**Effective electron mass and volume per atom of crystals of space group R3**

Below are the effective electron mass and volume per atom for 8 crystals of space group R3. All values come from PBEsol calculations that I ran in GPAW.

| crystal | electron mass (mₑ) | volume per atom (Å³) |
|---|---|---|
| Al5GaN6 | 0.282 | 10.76 |
| Zn2GePbO6 | 0.158 | 10.93 |
| Cd2GeSnO6 | 0.147 | 11.34 |
| MgHfZnSnO6 | 0.327 | 11.34 |
| Hf3Ge3N8 | 0.310 | 13.32 |
| TiCdSb2S6 | 0.568 | 22.13 |
| Na2TaNbS6 | 0.762 | 22.13 |
| Sc2GaInSe6 | 0.433 | 23.54 |

Sc2GaInSe6 has the largest volume per atom in the table, at 23.54 Å³, and Al5GaN6 the smallest volume per atom, at 10.76 Å³. In general, a larger effective electron mass goes with a larger volume per atom in this set, with some exceptions.

I find that Al5GaN6 and Cd2GeSnO6 break the tendency. Al5GaN6 has the larger effective electron mass (0.282 mₑ to 0.147 mₑ), while its volume per atom, 10.76 Å³, is smaller than that of Cd2GeSnO6, 11.34 Å³. Crystals that contain oxygen (3 of them) average 11.20 Å³ in volume per atom, while the remaining ones average 18.38 Å³.